**Band gaps of crystals of three elements**

This table reports calculated band gaps for 17 crystals of three elements. The calculations were made with HSE03 in VASP 6.6.1. The geometry of each crystal comes from a prior relaxation with PBE. The mean atomic mass follows directly from the formula and does not depend on the calculations.

```
crystal           structure  mean atomic mass (u)  band gap (eV)
Zn3TeS2               I-4m2                 64.64          1.862
GePb3S4              P4/mmm                102.81          0.566
LiNbO3                  R-3                 29.57          5.173
Al5As2P3                R3m                 37.77          1.811
ScNbO4                P-4m2                 33.64          2.972
RbCd4As3             P4/mmm                 94.98          0.435
HfTaO4               P2_1/c                 70.57          0.000
Ga2CdS4                 I-4                 54.30          2.977
KInBr2                P-3m1                 78.43          3.293
Mg2Pb3Se5            I4/mmm                106.51          1.026
BaSnO3     cubic perovskite                 60.81          1.707
Ga2TlP3               I-4m2                 72.79          0.957
Cd5Hg3Te8                Cm                136.54          0.512
Pb5TeS4                R-3m                129.18          0.852
Zr3HfO8               P-4m2                 48.35          5.483
NbCuO3                 C2/m                 40.89          1.994
In4AsP3               P-43m                 78.39          0.786
```

The band gap ranges from 0.000 eV for HfTaO4 to 5.483 eV for Zr3HfO8. The table shows a general trend of lower mean atomic masses in crystals with larger band gaps. The tendency does not hold for Mg2Pb3Se5 and HfTaO4. The band gap is 1.026 eV for Mg2Pb3Se5 and 0.000 eV for HfTaO4, so it is larger for Mg2Pb3Se5, whereas the mean atomic mass of Mg2Pb3Se5 (106.51 u) is higher than that of HfTaO4 (70.57 u). Averaged over the 3 crystals that contain niobium, the band gap is 3.380 eV. For the rest of the table, the mean is 1.591 eV.